Computed degree of spin polarisation near the Fermi level, density of states near the Fermi level, density and volume per atom for crystals that contain vanadium

Using r2SCAN as implemented in the unnamed code, we computed the degree of spin polarisation near the Fermi level, density of states near the Fermi level, density and volume per atom of 10 crystals that contain vanadium. The table below summarizes these values.

```
crystal            degree of spin polarisation (%)  DOS within 0.2 eV of the Fermi level (states/eV per atom)  density (g/cm³)  volume per atom (Å³)
VCrO3 (R3c)                                  100.0                                                      0.176              5.1                  9.80
VFeO3 (R3c)                                  100.0                                                      0.365              5.2                  9.94
VPbO2 (R-3m)                                  85.7                                                      0.513              8.3                 14.48
VO (P-62m)                                    83.8                                                      0.739              5.7                  9.75
V2CoNi2Si4 (P3m1)                             52.7                                                      0.402              5.4                 13.33
V2Zn5Pt (C222)                                43.5                                                      0.577              9.1                 14.20
VPt3 (I4/mmm)                                 43.2                                                      0.759             17.9                 14.73
V3Cu (Pm-3n)                                  35.0                                                      1.161              7.0                 12.82
VAl2 (I4/mmm)                                 23.6                                                      0.666              4.0                 14.63
V3Fe3Sn2 (P-6m2)                              17.6                                                      0.732              7.9                 14.73
```

As a rule, though not without exceptions, a higher degree of spin polarisation near the Fermi level goes along with a lower density of states near the Fermi level in this set. An exception is VO: its degree of spin polarisation near the Fermi level is higher than that of V2Zn5Pt (83.8 % against 43.5 %), yet its density of states near the Fermi level is higher (0.739 states/eV per atom against 0.577 states/eV per atom).